**Notes on formation energy, band gap and volume per atom in crystals that contain chlorine**

Calculated formation energy, band gap and volume per atom for 17 crystals that contain chlorine (PBEsol, VASP 6.6.1). Unlike the other columns, the mean atomic mass follows from the formula alone.

```
crystal	formation energy (eV/atom)	band gap (eV)	mean atomic mass (u)	volume per atom (Å³)
Li2HSeCl (Imma)	-1.07	3.094	25.9	19.534
K2ClF (P4/mmm)	-2.25	5.090	33.2	25.688
CaCl2 (Pnma)	-2.41	4.996	37.0	22.353
K4BiPCl12 (R-3m)	-1.34	0.743	45.7	27.909
MgZnAsCl (P3m1)	-0.48	0.000	50.0	25.522
KAgCl2 (Cm)	-1.09	1.964	54.5	31.811
ZnAg6Cl8 (Fm-3m)	-0.56	0.981	66.4	21.156
Cs4TaGaCl12 (R-3m)	-1.69	1.220	67.1	30.529
Cs4N3Cl3 (Cm)	-0.92	2.334	68.0	35.825
BaCl2 (Pnma)	-2.63	4.883	69.4	28.215
BaPbCl6 (R-3m)	-1.36	0.392	69.7	28.144
Cs2ScTlCl6 (P4/mmm)	-1.77	0.000	72.8	32.389
Cd4AsPCl2 (P1)	-0.37	0.289	78.3	27.891
CsSrBr2Cl (Pm)	-2.20	4.365	83.2	39.452
Zn2Hg2P2BrCl (P3m1)	-0.29	0.000	88.7	24.419
Bi4NClO4 (C2/m)	-0.85	0.588	94.9	17.528
Au4BN2Cl (P4/mmm)	0.53	0.000	107.8	15.435
```

In crystals whose band gap is larger, the formation energy is mostly lower. Compare ZnAg6Cl8 with Cs2ScTlCl6: ZnAg6Cl8 has the larger band gap (0.981 eV against 0.000 eV) but the higher formation energy (-0.56 eV/atom against -1.77 eV/atom). Cs4N3Cl3 and BaPbCl6 likewise break the pattern. Although the band gap of Cs4N3Cl3 is larger (2.334 eV against 0.392 eV), its formation energy is higher (-0.92 eV/atom against -1.36 eV/atom). Averaged over the 3 crystals that contain zinc, the band gap is 0.327 eV. The remaining crystals average 2.140 eV.